GPAW calculations with PBE supplied the electron affinity, band gap, mean nearest-neighbour distance and ionisation energy of the 8 films that contain gallium tabulated below.

```
crystal,crystal structure,film,electron affinity (eV),band gap (eV),mean nearest-neighbour distance (Å),ionisation energy (eV)
GaInSb2(11-20),R3m,9.1 Å,3.956,0.6,2.726,4.59
GaTlTeSe(100),P4/mbm,4.2 Å,4.394,1.0,2.723,5.36
Ga5Bi2Sb3(110),–,"11 Å, Bi at the surface",3.797,0.3,2.685,4.13
GaAs(110),zinc blende,10.2 Å,4.078,0.9,2.482,4.94
Li5Ga5Te8S2(11-20),–,"11 Å, S at the surface",4.430,0.8,2.481,5.20
Al2GaAs3(100),I-4m2,8.1 Å,4.098,1.1,2.466,5.24
GaAlAs2(100),Pmn2_1,6.1 Å,4.436,0.9,2.466,5.36
Ga3As2P(11-20),P3m1,3.9 Å,3.624,1.7,2.391,5.37
```

A larger band gap goes, on the whole, with a higher ionisation energy. Against the trend, Al2GaAs3(100) combines a larger band gap than GaAlAs2(100) (1.1 eV versus 0.9 eV) with a lower ionisation energy (5.24 eV versus 5.36 eV).

Between Ga5Bi2Sb3(110), at 0.3 eV, and Ga3As2P(11-20), at 1.7 eV, lie all other band gaps of the table. Averaged over the 4 crystals that contain arsenic, the band gap is 1.1 eV, against 0.7 eV for the rest.